# Results for crystals of space group P6_3/mmc that contain carbon: lattice parameter a, elastic constant C13 and elastic constant C11

This table covers 8 crystals of space group P6_3/mmc that contain carbon. The lattice parameter a, elastic constant C13 and elastic constant C11 shown for each were computed with PET-OMAD-S, and the runs were done in UPET 0.3.1.

| crystal | a (Å) | C13 (GPa) | C11 (GPa) |
|---|---|---|---|
| AlCN2 | 2.9405 | 93 | 266 |
| V4InC3 | 2.9455 | 130 | 369 |
| Ti3SiC2 | 3.0420 | 107 | 333 |
| AlW4C3 | 3.0761 | 205 | 356 |
| SiGe3C2 | 3.1345 | 43 | 212 |
| GaCN2 | 3.2320 | 34 | 110 |
| Ta2Al3C4 | 3.2753 | 114 | 410 |
| TiAl3C3 | 3.2902 | 81 | 347 |

If you sort the crystals by elastic constant C13, the elastic constant C11 mostly increases along with it, though a few crystals break the pattern. The trend does not hold for AlW4C3 and Ta2Al3C4. With 205 GPa against 114 GPa, AlW4C3 has the higher elastic constant C13, and still its elastic constant C11, at 356 GPa, is lower than that of Ta2Al3C4, at 410 GPa. The 4 crystals that contain aluminium have a mean elastic constant C11 of 345 GPa, and the others one of 256 GPa. In this table, Ta2Al3C4 has the highest elastic constant C11, at 410 GPa, and GaCN2 the lowest, at 110 GPa.